The following table gives the elastic constant C11, elastic constant C44 and Young's modulus of 11 crystals with the rock-salt structure that contain sulfur, as calculated with PET-OMat-S in UPET.

```
crystal  C11 (GPa)  C44 (GPa)  Young's modulus (GPa)
MgS            136       53.4                  124.1
MnS            147       43.9                  120.3
NiS            234       24.1                  111.4
ScS            220       21.0                  105.3
CeS            206       20.3                  103.4
GeS            160       23.3                   93.9
LaS            183       14.5                   81.7
YS             216        8.3                   75.4
SnS            129       12.5                   63.2
BaS             90       18.3                   60.7
AlS            147        9.6                   51.8
```

In most cases, a higher elastic constant C44 was accompanied by a higher Young's modulus. An exception to this tendency was BaS: its elastic constant C44 was higher than that of YS (18.3 GPa against 8.3 GPa), yet its Young's modulus was lower (60.7 GPa against 75.4 GPa).